Refractive index and effective hole mass across a set of crystals of space group C2/m

Using VASP 6.6.1 with PBEsol, I calculated the refractive index and effective hole mass of 14 crystals of space group C2/m, as listed below.

| crystal | long-wavelength refractive index | hole mass (mₑ) |
|---|---|---|
| Mg2As2O7 | 1.80 | 1.33 |
| Mg5ZnO6 | 1.86 | 1.65 |
| Mg3ZnO4 | 1.90 | 1.19 |
| Si3SnO8 | 1.94 | 1.30 |
| Mg2ZnO3 | 1.94 | 1.43 |
| Cd2As2O7 | 1.97 | 1.61 |
| LiNbO3 | 2.09 | 1.47 |
| V2Cd2O7 | 2.18 | 1.97 |
| Zn3Si2GeN6 | 2.70 | 0.73 |
| Ba4Sr2H3N3 | 2.72 | 1.03 |
| ScAlInN3 | 2.86 | 0.56 |
| YAlInN3 | 2.88 | 0.60 |
| Sc2AlInN4 | 2.91 | 0.64 |
| Y2ScInN4 | 3.09 | 0.56 |

Of all the crystals in the table, Y2ScInN4 came out with the highest refractive index, 3.09, while Mg2As2O7 came out with the lowest refractive index, 1.80. Crystals with a larger effective hole mass mostly had a lower refractive index. This did not hold for V2Cd2O7 compared with Mg2As2O7. With a larger effective hole mass of 1.97 mₑ against 1.33 mₑ, V2Cd2O7 still had a higher refractive index, 2.18 against 1.80. The comparison of LiNbO3 with Mg3ZnO4 was one more case that did not follow the trend. The effective hole mass was larger for LiNbO3, at 1.47 mₑ compared with 1.19 mₑ for Mg3ZnO4, yet the refractive index of LiNbO3 was higher, at 2.09 compared with 1.90. The 6 crystals that contain nitrogen had a mean refractive index of 2.86, against 1.96 for the rest.